Data set of crystals that contain lithium: density and elastic constant C11

The table below gives density and elastic constant C11 for 9 crystals that contain lithium, calculated with PET-OMat-S+D3(BJ) using UPET. Unlike the other columns, the mean atomic mass does not come from the calculations but from the formula of each crystal.

| crystal | mean atomic mass (u) | density (g/cm³) | C11 (GPa) |
|---|---|---|---|
| LiInS2 (I-42d) | 46.5 | 3.485 | 52.94 |
| NaLi5Sb2 (P3m1) | 37.7 | 3.151 | 72.48 |
| Li2HCl (R-3m) | 12.6 | 1.703 | 78.20 |
| CaLiSb (P4/nmm) | 56.3 | 3.941 | 93.76 |
| Li7VO6 (R3) | 14.0 | 2.747 | 178.82 |
| Li2TiWO6 (R3) | 34.2 | 5.636 | 228.04 |
| Li2WSnO6 (R3) | 41.2 | 6.462 | 239.72 |
| Li2TaSbO6 (R3) | 41.3 | 6.542 | 267.85 |
| LiZnN (half-Heusler) | 28.8 | 5.019 | 286.06 |

The elastic constant C11 ranges from 52.94 GPa for LiInS2 to 286.06 GPa for LiZnN. Across the table, a higher density tends to go with a higher elastic constant C11.

Compare LiInS2 with Li2HCl. Although LiInS2 has the higher density (3.485 g/cm³, against 1.703 g/cm³), its elastic constant C11 of 52.94 GPa is lower than the 78.20 GPa of Li2HCl. On average, the elastic constant C11 is 228.61 GPa for the 4 crystals that contain oxygen, and 116.69 GPa for the rest.